## Values of formation energy and minimum direct gap for a set of crystals that contain barium

Below are the formation energy and minimum direct gap of 14 crystals that contain barium. None of these numbers comes from experiment. They were all calculated in VASP 6.6.1 at the PBEsol level. Calculations of this kind do not tell us whether all of these crystals can be made. Some exist only on paper.

```
crystal       structure  formation energy (eV/atom)  minimum direct gap (eV)
BaSr3F8            C2/m                     -3.9460                      6.8
BaCaZr2O6          Cmmm                     -3.3312                      3.3
BaZrAl2O6         I-42m                     -3.0192                      3.0
BaZr2PbO6            Cm                     -2.9909                      3.8
Ba3Ta2PbO9     P6_3/mmc                     -2.7965                      3.0
Ba2LaSbO6         Fm-3m                     -2.7317                      4.1
BaHgF4             R-3m                     -2.6025                      2.4
BaNaCeAsO6        F-43m                     -2.4278                      1.7
Ba3SrBi2O9        P-3m1                     -2.0726                      0.4
BaS         zinc blende                     -1.8692                      3.4
BaCa2Sb2          P-3m1                     -1.0573                      1.4
BaCaLi2As2        P-3m1                     -1.0390                      0.8
BaCu4PbO4         I-4m2                     -1.0091                      1.6
BaCaMg4P4          P2/m                     -0.9466                      1.2
```

A rough rule holds in this set. A larger minimum direct gap tends to come with a lower formation energy. Treat it as a tendency only. The trend does not hold for every pair. Compare BaCu4PbO4 with Ba3SrBi2O9. The minimum direct gap of BaCu4PbO4 is 1.6 eV, that of Ba3SrBi2O9 is 0.4 eV. But the formation energy of BaCu4PbO4 is higher, at -1.0091 eV/atom against -2.0726 eV/atom.